This data set contains 10 crystals of space group C2/m that contain oxygen. For each, the unnamed code with PBEsol provides the calculated density, formation energy and minimum direct gap. Whether all of these crystals can be made lies outside what these calculations show. Some are known only on paper.

| crystal | density (g/cm³) | formation energy (eV/atom) | minimum direct gap (eV) |
|---|---|---|---|
| Y2Hf2O7 | 6.12 | -3.5140 | 4.5 |
| KNbO3 | 3.83 | -2.5111 | 3.7 |
| LaGaO3 | 5.76 | -2.6754 | 2.9 |
| ZrHfSi2O8 | 4.78 | -2.9578 | 2.6 |
| Hf2N2O | 11.38 | -2.2330 | 2.2 |
| Ba2Cu2O3 | 5.21 | -1.6995 | 2.0 |
| TaNbO5 | 6.10 | -2.7817 | 1.8 |
| AlGa2Cu3O6 | 5.93 | -1.6180 | 1.3 |
| AlGa2Ag3O6 | 7.00 | -1.5337 | 1.1 |
| AlGa2Au3O6 | 10.13 | -1.4550 | 0.5 |

A larger minimum direct gap generally goes with a lower formation energy in this table. Compare KNbO3 with ZrHfSi2O8: KNbO3 has a larger minimum direct gap (3.7 eV against 2.6 eV), and still its formation energy is higher (-2.5111 eV/atom against -2.9578 eV/atom). The 3 crystals that contain aluminium have a mean minimum direct gap of 1.0 eV. The others average 2.8 eV.